Calculated effective electron mass, elastic constant C12 and elastic constant C11 of crystals that contain germanium

The table lists the effective electron mass, elastic constant C12 and elastic constant C11 of 6 crystals that contain germanium, which we calculate with HISS in the unnamed plane-wave code.

```
crystal	structure	electron mass (mₑ)	C12 (GPa)	C11 (GPa)
CaGeO3	cubic perovskite	0.3	142.31	388
SiGeSn2O8	I-4m2	0.3	110.49	427
TiMnIrGe	F-43m	0.5	163.05	432
HfMnIrGe	F-43m	0.6	154.37	377
ZrMnIrGe	F-43m	0.7	149.14	363
Ti2SiGeO8	I-4m2	2.9	178.27	408
```

As a tendency, the table pairs a higher elastic constant C12 with a larger effective electron mass. The tendency does not hold for TiMnIrGe and ZrMnIrGe. Although TiMnIrGe has the higher elastic constant C12 of the two, 163.05 GPa against 149.14 GPa, its effective electron mass of 0.5 mₑ is smaller than the 0.7 mₑ of ZrMnIrGe. The series TiMnIrGe 0.5 mₑ, ZrMnIrGe 0.7 mₑ, HfMnIrGe 0.6 mₑ replaces one element by the next one down the group, and the effective electron mass does not move steadily in one direction.